Calculations with r2SCAN+D4, run in the unnamed plane-wave code, provide the effective electron mass, formation energy and minimum direct gap of the 8 crystals of space group R3m in the table below. We take the mean atomic mass from the chemical formula. No calculation is needed for it.

| crystal | electron mass (mₑ) | mean atomic mass (u) | formation energy (eV/atom) | minimum direct gap (eV) |
|---|---|---|---|---|
| RbLiBrF | 0.47 | 47.8 | -2.3042 | 4.864 |
| RbLiBrCl | 0.43 | 51.9 | -2.0025 | 4.990 |
| Al3In2As3P2 | 0.36 | 59.7 | -0.5101 | 1.415 |
| Ga2In5P7 | 0.18 | 66.5 | -0.3783 | 0.999 |
| BiSbSe3 | 0.15 | 113.5 | -0.3482 | 0.437 |
| Al4BiSbAs2 | 0.10 | 73.6 | -0.2984 | 0.350 |
| Al2Ga3SbAs4 | 0.08 | 68.5 | -0.4337 | 0.474 |
| In5As2P3 | 0.05 | 81.7 | -0.3663 | 0.607 |

In most cases, a crystal with a higher formation energy shows a smaller minimum direct gap. RbLiBrCl runs against this tendency: its formation energy is higher than that of RbLiBrF (-2.0025 eV/atom against -2.3042 eV/atom), yet its minimum direct gap is larger (4.990 eV against 4.864 eV). Of all entries, RbLiBrCl has the largest minimum direct gap, at 4.990 eV, and Al4BiSbAs2 the smallest minimum direct gap, at 0.350 eV.